**Calculated effective hole mass, mean nearest-neighbour distance, energy above the bulk and effective electron mass of sheets that contain sulfur**

For 12 sheets that contain sulfur I computed the effective hole mass, mean nearest-neighbour distance, energy above the bulk and effective electron mass with rVV10 in the unnamed plane-wave code. The table gives the results.

```
crystal,form,hole mass (mₑ),mean nearest-neighbour distance (Å),energy above the bulk (J/m²),electron mass (mₑ)
PtSn2Se3S3,2 layers,0.433,2.5702,0.416,1.14
InSbS,2 layers,0.614,2.6715,0.389,0.20
Th2SeS5,2 layers,0.826,2.5440,0.329,0.35
MoS2,2 layers,1.026,2.4350,0.474,0.48
Mo2SeS3,2 layers,1.182,2.4544,0.482,0.53
In2SiS3,single layer,1.698,2.3970,0.420,0.76
SnS2,3 layers,1.722,2.6223,0.362,0.50
In2SeS,4 layers,1.978,2.6337,0.335,0.15
Ga4Se3S,4 layers,2.014,2.4560,0.311,0.13
MoTeS,3 layers,2.064,2.5360,0.460,0.75
GaInS2,4 layers,2.445,2.4741,0.328,0.21
InS,single layer,3.833,2.5659,0.321,0.23
```

- The largest effective electron mass I found is that of PtSn2Se3S3 (1.14 mₑ). The smallest effective electron mass is that of Ga4Se3S (0.13 mₑ).
- Most crystals with a higher energy above the bulk also have a larger effective electron mass.
- This does not hold for InSbS and Th2SeS5. With 0.389 J/m² against 0.329 J/m², InSbS has the higher energy above the bulk, yet its effective electron mass is smaller: 0.20 mₑ against 0.35 mₑ.